## Crystals of three elements: density of states near the Fermi level and degree of spin polarisation near the Fermi level

The table lists the density of states near the Fermi level and degree of spin polarisation near the Fermi level of 10 crystals of three elements, calculated with PBE in FLEUR. Geometries were taken from a prior relaxation with PBEsol. No calculation is needed for the mean atomic mass, which follows from the formula.

```
crystal,DOS within 0.2 eV of the Fermi level (states/eV per atom),degree of spin polarisation (%),mean atomic mass (u)
HfVO4 (Cmmm),0.52,100.00,48.9
Co5Si3Ge2 (P4/mmm),0.58,25.50,52.4
NaCoO2 (Pmmn),0.74,67.28,28.5
Fe3Cu3Sb2 (P-4m2),0.76,50.73,75.2
Mn3AlNi4 (Im-3m),0.78,45.83,53.3
MnFePt6 (Fm-3m),0.86,2.07,160.2
FeCo6Ni (Pm),1.02,68.87,58.5
Co2Rh2Ru (I4/mmm),1.15,18.66,85.0
NiAgIr2 (P3m1),1.21,12.46,137.8
DyNbS4 (I-4m2),2.18,96.79,63.9
```

A higher mean atomic mass is, as a rule, accompanied by a lower degree of spin polarisation near the Fermi level. Compare DyNbS4 and Co5Si3Ge2: the mean atomic mass is 63.9 u for DyNbS4 and 52.4 u for Co5Si3Ge2, while the degree of spin polarisation near the Fermi level is 96.79 % and 25.50 %. So the crystal with the higher mean atomic mass here has the higher degree of spin polarisation near the Fermi level. The degree of spin polarisation near the Fermi level is highest for HfVO4 (100.00 %) and lowest for MnFePt6 (2.07 %).